Crystals that contain sodium, elastic constant C44 and elastic constant C12

The table below gives elastic constant C44 and elastic constant C12 for 17 crystals that contain sodium, all calculated with SevenNet-0 using SevenNet.

| crystal | structure | C44 (GPa) | C12 (GPa) |
|---|---|---|---|
| NaCl | rock salt | 12 | 13.9 |
| Na3BrCl2 | P-6m2 | 6 | 14.7 |
| NaAlTe2 | P3m1 | 2 | 15.2 |
| Na2LiAlF6 | Fm-3m | 34 | 36.9 |
| BaNaTi2O6 | P4/mmm | 69 | 109.6 |
| Na2PtC2 | P-3m1 | 8 | 16.1 |
| Na2NbSbO6 | Fm-3m | 72 | 69.7 |
| NaAs2 | cubic Laves | 1 | 47.7 |
| NaN3 | R-3m | 9 | 12.1 |
| NaInSe | P4/mmm | 3 | 12.2 |
| Na2Te | P6_3/mmc | 10 | 25.7 |
| Na3LuCdSe4 | P-43m | 12 | 25.5 |
| Na2GaCoO4 | P-3m1 | 29 | 83.4 |
| KNaBi2O6 | R3 | 15 | 58.5 |
| NaFeSn | P6_3/mmc | 12 | 27.6 |
| BaNaHfNbO6 | F-43m | 61 | 86.9 |
| NaAuHg | P-6m2 | 9 | 43.8 |

On the whole, elastic constant C12 rises with elastic constant C44 in this table, with some exceptions. One exception is NaCl: its elastic constant C44 is higher than that of NaAs2 (12 GPa against 1 GPa), yet its elastic constant C12 is lower (13.9 GPa against 47.7 GPa).

For the crystals that contain oxygen, 5 in all, the elastic constant C12 averages 81.6 GPa. For the remaining ones it averages 24.3 GPa. Of all entries, BaNaTi2O6 has the highest elastic constant C12, at 109.6 GPa, and NaN3 has the lowest, at 12.1 GPa.